I ran SevenNet-0 calculations in SevenNet for 14 crystals of space group Pmm2 that contain molybdenum, and the table collects the resulting lattice parameter c, Poisson's ratio and longitudinal speed of sound.

```
crystal    c (Å)  Poisson's ratio  longitudinal speed of sound (km/s)
TiMoN2      5.01           0.3563                               8.677
CrMoN2      4.91           0.3730                               7.782
ZrMoN2      5.20           0.3443                               7.549
WMo3C4      5.08           0.3318                               7.283
NbMoN2      5.07           0.3222                               7.201
HfTiMo2N4   5.14           0.3573                               6.629
ZrHfMo2N4   5.24           0.3633                               6.599
HfMoN2      5.16           0.3506                               6.495
WMoN2       5.03           0.3764                               6.087
WMoSiN      6.16           0.4079                               5.729
RuW2MoC4    5.07           0.3585                               5.534
PtRhMo2     4.90           0.3998                               5.043
PtIrWMo     4.93           0.3929                               4.715
AgPtMo2     5.14           0.4236                               4.634
```

Of all the entries, WMoSiN comes out with the largest lattice parameter c (6.16 Å) and PtRhMo2 with the smallest (4.90 Å). I could not see any consistent connection between the Poisson's ratios and the lattice parameters c in this set.